We calculate the outward shift of the neighbours, defect formation energy, maximum shift of a host atom and density of states near the Fermi level of 12 point defects in crystals that contain tungsten with rev-vdW-DF2, using CP2K, and collect the results in the table below.

| crystal | crystal structure | defect | mean outward shift of neighbours (Å) | defect formation energy (eV) | max. shift of a host atom (Å) | DOS within 0.4 eV of the Fermi level (states/eV per atom) |
|---|---|---|---|---|---|---|
| NbWMo2S8 | Pmm2 | W-on-Mo antisite (site 2 of 2), cell of 24 atoms | -0.01 | 0.034 | 0.0 | 0.24 |
| TaWS4 | P-6m2 | S vacancy (next to 3 Ta), cell of 23 atoms | 0.15 | 3.242 | 0.3 | 0.24 |
| HfWSe2S2 | P3m1 | Se vacancy (next to 3 Hf), cell of 23 atoms | 0.21 | 2.153 | 0.5 | 0.24 |
| W4Si5Ge3 | Amm2 | W vacancy (next to 6 Ge and 4 Si), cell of 23 atoms | -0.04 | 2.189 | 0.1 | 0.26 |
| NbW2SnS8 | P-6m2 | S vacancy (site 1 of 4), cell of 35 atoms | 0.02 | 4.102 | 0.1 | 0.32 |
| NbW2Si5Ge | Cm | Si vacancy (site 5 of 5), cell of 26 atoms | -0.03 | 2.759 | 0.1 | 0.36 |
| NbWS4 | Pmma | W vacancy, cell of 23 atoms | 0.12 | 4.870 | 0.6 | 0.38 |
| TaWSe2S2 | P-6m2 | S-on-W antisite, cell of 24 atoms | 0.08 | 4.820 | 0.1 | 0.47 |
| Ta2ReWS8 | Pmm2 | Ta vacancy (site 2 of 2), cell of 23 atoms | -0.04 | 7.222 | 0.1 | 0.54 |
| NbW2MoS8 | Pmm2 | W vacancy (site 1 of 2), cell of 23 atoms | 0.03 | 6.159 | 0.1 | 0.58 |
| TaWTe4 | P-6m2 | W vacancy, cell of 23 atoms | -0.03 | 2.277 | 0.1 | 0.69 |
| ZrW2 | cubic Laves | Zr vacancy, cell of 23 atoms | -0.01 | 6.111 | 0.0 | 0.76 |

Of all crystals listed, the Ta vacancy in Ta2ReWS8 shows the highest defect formation energy, at 7.222 eV, while the W-on-Mo antisite in NbWMo2S8 shows the lowest, at 0.034 eV. The data show a broad trend in which the defect formation energy is higher where the density of states near the Fermi level is higher. Compared with the W vacancy in NbWS4, the W vacancy in TaWTe4 has a higher density of states near the Fermi level (0.69 states/eV per atom against 0.38 states/eV per atom) but a lower defect formation energy (2.277 eV against 4.870 eV), contrary to the trend. The energies given here are for neutral defects, with the pure elements as the source and sink of atoms.